Using SIESTA with optB88-vdW, we computed the density, band gap and mean nearest-neighbour distance of 9 crystals of space group R3m, and the table reports the results.

```
crystal,density (g/cm³),band gap (eV),mean nearest-neighbour distance (Å)
AlSe,3.39,1.3,2.49
NbSbCl,5.87,0.0,2.70
GeSiC2,4.46,1.6,1.93
LiAlO2,2.99,5.4,1.90
ZnTe,5.51,1.2,2.66
AlBiSb2Te6,6.21,0.0,3.03
MgCdTe2,4.62,1.2,2.83
InAuNCl,8.21,0.0,2.50
In5As3P2,5.00,0.0,2.63
```

Among these crystals, InAuNCl has the highest density, 8.21 g/cm³, and LiAlO2 the lowest, 2.99 g/cm³. In general, the density is lower where the band gap is larger, with some exceptions. GeSiC2 runs against this trend. Its band gap is larger than that of AlSe (1.6 eV against 1.3 eV), yet its density is higher (4.46 g/cm³ against 3.39 g/cm³). Averaged over the 3 crystals that contain aluminium, the density is 4.20 g/cm³. For the remaining crystals, the average is 5.61 g/cm³.